Table of mean nearest-neighbour distance and surface energy for films that contain tellurium

The table lists the mean nearest-neighbour distance and surface energy of 18 films that contain tellurium, calculated with PET-MAD-S 1.6 in UPET 0.3.1.

\begin{tabular}{lrrrr}
\hline
crystal & crystal structure & film & mean nearest-neighbour distance (Å) & surface energy (J/m²) \\
\hline
Na2LiTe3(100) & Cmcm & 14.1 Å & 3.02 & 0.34 \\
TaTe4(110) & P4/mcc & 14.1 Å & 2.85 & 0.09 \\
SnPbTeSe(11-20) & R3m & 4.5 Å & 2.83 & 0.19 \\
Ge2Sb2Te5(010) & Cm & 12.2 Å & 2.79 & 0.09 \\
MgHg4Te5(100) & I-4m2 & 6.9 Å & 2.79 & 0.25 \\
LaAlTe3(100) & I-4m2 & 6.6 Å & 2.74 & 0.62 \\
InAuTe2(11-20) & P3m1 & 6.8 Å & 2.73 & 0.21 \\
AuSbTe2(11-20) & R3m & 8.3 Å & 2.72 & 0.32 \\
PtBiTe(001) & P2\_13 & 13.5 Å & 2.72 & 0.44 \\
Cd2TeSe(100) & P4/nmm & 4.2 Å & 2.68 & 0.29 \\
Hg3Te2S(11-20) & P3m1 & 6.7 Å & 2.66 & 0.18 \\
MgCd2Te2Se(11-20) & P3m1 & 4.5 Å & 2.65 & 0.27 \\
ZnCdTe2(11-20) & P3m1 & 4.5 Å & 2.63 & 0.23 \\
Cd2HgTe2S(010) & Imm2 & 4.5 Å & 2.62 & 0.23 \\
GaAuTe2(11-20) & P3m1 & 4.4 Å & 2.60 & 0.09 \\
Zn3Cd2TeSe4(100) & Imm2 & 4.2 Å & 2.45 & 0.31 \\
Zn4CdTe2S3(11-20) & R3m & 6.2 Å & 2.36 & 0.35 \\
In4Te3O3(010) & Cm & 6.3 Å & 2.30 & 0.49 \\
\hline
\end{tabular}

For mean nearest-neighbour distance, the extremes were Na2LiTe3(100) at 3.02 Å and In4Te3O3(010) at 2.30 Å. The mean nearest-neighbour distance and the surface energy did not appear to be related in any clear way here. Although InAuTe2(11-20) and PtBiTe(001) were nearly equal in mean nearest-neighbour distance (2.73 Å, 2.72 Å), the surface energy was 0.21 J/m² for InAuTe2(11-20) and 0.44 J/m² for PtBiTe(001).